**Defect formation energy, maximum shift of a host atom and outward shift of the neighbours of point defects in crystals that contain germanium**

Using UPET with PET-OMat-S, defect formation energy, maximum shift of a host atom and outward shift of the neighbours were calculated for 9 point defects in crystals that contain germanium. The table gives the results.

| crystal | crystal structure | defect | defect formation energy (eV) | max. shift of a host atom (Å) | mean outward shift of neighbours (Å) |
|---|---|---|---|---|---|
| ThGeSe | I4/mmm | Ge-on-Se antisite, cell of 30 atoms | 2.9 | 0.08 | 0.0 |
| Si3GeO8 | Cmmm | Ge-on-Si antisite (site 1 of 2), cell of 24 atoms | 3.2 | 0.08 | 0.1 |
| Pd5GeSn | P4/mmm | Sn-on-Pd antisite (12-fold site), cell of 28 atoms | 1.4 | 0.17 | 0.0 |
| Hf2Ge | I4/mcm | Hf vacancy, −2% biaxial strain in the (001) plane, cell of 23 atoms | 2.3 | 0.24 | 0.0 |
| Ti2SiGe | P2/m | Si-on-Ti antisite, +1.5% biaxial strain in the (001) plane, cell of 24 atoms | 1.7 | 0.32 | 0.0 |
| NiPdSiGe | P2_1/m | Ge-on-Pd antisite, cell of 32 atoms | 2.2 | 0.35 | 0.0 |
| Si3GeC2 | P3m1 | Ge-on-C antisite (site 2 of 2), cell of 24 atoms | 1.0 | 0.37 | 0.4 |
| GeSb2Te2S2 | – | Te-on-S antisite (3-fold site), sheet, cell of 28 atoms | 0.0 | 0.42 | 0.1 |
| Si2GeC | P3m1 | Ge vacancy, cell of 35 atoms | -0.9 | 0.50 | -0.4 |

The defect formation energy ranges from -0.9 eV for the Ge vacancy in Si2GeC to 3.2 eV for the Ge-on-Si antisite in Si3GeO8. Crystals with a higher defect formation energy mostly have a smaller maximum shift of a host atom, though not in every case. The Ge-on-Pd antisite in NiPdSiGe and the Sn-on-Pd antisite in Pd5GeSn go against this: the Ge-on-Pd antisite in NiPdSiGe has the higher defect formation energy (2.2 eV against 1.4 eV), yet its maximum shift of a host atom is larger, 0.35 Å against 0.17 Å. The defects are neutral. Their energies are for atoms exchanged with the pure elements.